For 8 sheets that contain lead, the band gap and mean nearest-neighbour distance were calculated with PBE using GPAW 26.7.0, and the results are collected in the following table.

```
crystal,band gap (eV),mean nearest-neighbour distance (Å)
Ge3PbTeSe2S,1.123,2.5900
SnPbTeSe,0.692,2.8587
GeSn2PbSe4,1.144,2.6963
PbBrCl,2.861,2.9796
Pt2Pb2Se5S3,0.637,2.5417
SiSnPbC,0.000,2.2124
SnPbBr4,2.222,3.0386
CrMoPb2Te6,0.000,2.8012
```

The mean nearest-neighbour distance and the band gap broadly rise together. Where the mean nearest-neighbour distance is larger, the band gap is usually larger too. The trend does not hold for every pair. For SnPbTeSe the mean nearest-neighbour distance is 2.8587 Å, larger than the 2.6963 Å of GeSn2PbSe4, but the band gap of SnPbTeSe is 0.692 eV, which is smaller than the 1.144 eV found for GeSn2PbSe4.